# Computed change in volume per atom and distance to the site's neighbours for point defects in crystals that contain aluminium

This entry collects 13 point defects in crystals that contain aluminium. For each one I list the change in volume per atom and distance to the site's neighbours, calculated in the chgnet package at the CHGNet 0.3.0 level.

| crystal | crystal structure | defect | change in volume (%) | mean distance to neighbours (Å) |
|---|---|---|---|---|
| AlBN2 | P-4m2 | C-doped, cell of 32 atoms | 0.5 | 1.799 |
| InAlN2 | P3m1 | Ge-doped, +1.5% biaxial strain in the (0001) plane, cell of 36 atoms | -1.4 | 1.909 |
| Al4PN3 | P3m1 | 8.33% C | 0.8 | 1.943 |
| Al3GaO6 | R3 | Ge-doped, cell of 40 atoms | 1.0 | 1.958 |
| AlCuO2 | R-3m | Mn-doped, cell of 28 atoms | 0.7 | 1.975 |
| Al2CO | P-6m2 | N-doped, cell of 32 atoms | -0.1 | 2.020 |
| Al5GaN6 | Cm | 20% Sn | 8.6 | 2.110 |
| HfAlN2F | P-6m2 | 16.7% Zn | 1.6 | 2.120 |
| Al4CO4 | Cmc2_1 | 6.25% S | 1.3 | 2.264 |
| AlGaIn2P4 | R3m | Cd-doped, cell of 32 atoms | 1.5 | 2.569 |
| CaAl2Si2 | P-3m1 | Ge-doped, cell of 30 atoms | 0.1 | 2.573 |
| InAlSb2 | P3m1 | 11.1% Zn | -1.4 | 2.694 |
| Ti2AlC | P6_3/mmc | 25% Zn | -0.1 | 2.974 |

- I get the smallest distance to the site's neighbours for C-doped AlBN2 (1.799 Å) and the largest distance to the site's neighbours for Ti2AlC with 25% Zn (2.974 Å).
- I find no clear relation between the distance to the site's neighbours and the change in volume per atom in this table.
- Similar distance to the site's neighbours, different change in volume per atom: Al5GaN6 with 20% Sn has 2.110 Å and 8.6 %, HfAlN2F with 16.7% Zn has 2.120 Å and 1.6 %.
- Taking only the 5 crystals that contain nitrogen, I get a mean distance to the site's neighbours of 1.976 Å. The others give 2.378 Å.